## Films that contain zinc: band gap, electron affinity, mean nearest-neighbour distance and surface energy

The table below lists the calculated band gap, electron affinity, mean nearest-neighbour distance and surface energy of 13 films that contain zinc. All values were obtained with PBEsol in GPAW.

| crystal | crystal structure | film | band gap (eV) | electron affinity (eV) | mean nearest-neighbour distance (Å) | surface energy (J/m²) |
|---|---|---|---|---|---|---|
| MgZnSe2(11-20) | P3m1 | 4.1 Å | 2.91 | 3.339 | 2.40 | 0.36 |
| ZnS(110) | zinc blende | 15.2 Å | 2.28 | 3.756 | 2.29 | 0.54 |
| Zn2TeS(11-20) | P3m1 | 6.1 Å | 2.10 | 3.545 | 2.35 | 0.29 |
| Zn3TeSeS(100) | Imm2 | 4.0 Å | 1.92 | 3.297 | 2.34 | 0.32 |
| Zn2CdHgS4(010) | Cm | 9.9 Å | 1.61 | 4.271 | 2.34 | 0.31 |
| ZnCd2S3(100) | C2 | 18.0 Å | 1.54 | 4.472 | 2.37 | 0.46 |
| ZnHgS2(11-20) | R3m | 7.9 Å | 1.41 | 4.475 | 2.33 | 0.30 |
| Mg3Zn2O5(001) | Immm | 15.0 Å | 1.33 | 2.973 | 2.07 | 2.17 |
| ZnSiCS(11-20) | R3m | 6.6 Å | 1.12 | 3.903 | 1.95 | 1.01 |
| Zn3CdO4(11-20) | P3m1 | 6.6 Å | 1.11 | 4.890 | 1.93 | 0.86 |
| ZnSe2(110) | Pa-3 | 4.4 Å | 0.98 | 4.299 | 2.42 | 0.35 |
| MnZnSe2(11-20) | P3m1 | 8.1 Å | 0.48 | 4.491 | 2.42 | 0.39 |
| VZn2BAs4(100) | I-4 | 5.3 Å | 0.26 | 4.553 | 2.24 | 0.61 |

- The largest band gap in the table belongs to MgZnSe2(11-20) (2.91 eV), the smallest to VZn2BAs4(100) (0.26 eV).
- As a rule, though not without exceptions, the electron affinity falls as the band gap rises.
- The trend fails for ZnS(110) against Mg3Zn2O5(001): ZnS(110) leads in band gap (2.28 eV against 1.33 eV), but its electron affinity is larger (3.756 eV against 2.973 eV).